**Calculated substitution energy, maximum atomic spin moment, change in volume per atom and distance to the site's neighbours of point defects in crystals that contain sulfur**

In GPAW 26.7.0, with PBE+D3(BJ), the substitution energy, maximum atomic spin moment, change in volume per atom and distance to the site's neighbours were calculated for 10 point defects in crystals that contain sulfur, and the table reports the results.

\begin{tabular}{lrrrrrr}
\hline
crystal & crystal structure & defect & substitution energy (eV) & max. spin moment of an atom (μB) & change in volume (\%) & mean distance to neighbours (Å) \\
\hline
VSbS4 & P-6m2 & Hg-doped, cell of 24 atoms & 1.1 & 0.48 & -3.481 & 2.63 \\
HfVS4 & P-3m1 & Ta-doped, cell of 24 atoms & 1.3 & 1.07 & -2.204 & 2.46 \\
VMoS4 & P-6m2 & P-doped, cell of 24 atoms & 1.8 & 0.72 & -1.124 & 2.42 \\
NbWSe2S2 & P3m1 & Fe-doped, cell of 24 atoms & 1.4 & 1.53 & -1.050 & 2.41 \\
VWTe2S2 & P3m1 & Br-doped, cell of 24 atoms & -0.8 & 0.37 & -0.984 & 2.56 \\
W2Mo2Se5S3 & P3m1 & Fe-doped, cell of 36 atoms & 2.6 & 1.35 & -0.505 & 2.38 \\
TaMoS4 & P-6m2 & V-doped, cell of 24 atoms & 0.2 & 0.84 & -0.229 & 2.37 \\
VMoSe2S2 & P3m1 & Sb-doped, cell of 24 atoms & 1.7 & 0.71 & -0.054 & 2.78 \\
BiSI & Pnma & P-doped, cell of 24 atoms & 2.2 & 0.21 & 0.095 & 2.71 \\
Hf2TiSe3S3 & P3m1 & Cl-doped, cell of 36 atoms & -0.9 & 0.24 & 0.672 & 2.59 \\
\hline
\end{tabular}

In general, a larger distance to the site's neighbours goes with a smaller maximum atomic spin moment in this table. With a distance to the site's neighbours of 2.78 Å, Sb-doped VMoSe2S2 exceeds Cl-doped Hf2TiSe3S3 (2.59 Å) in this respect, yet the maximum atomic spin moment of Sb-doped VMoSe2S2, 0.71 μB, is larger than that of Cl-doped Hf2TiSe3S3, 0.24 μB. Among these crystals, Fe-doped NbWSe2S2 has the largest maximum atomic spin moment, at 1.53 μB, while P-doped BiSI has the smallest, at 0.21 μB. Defect energies here refer to neutral defects, with atoms exchanged with the pure elements.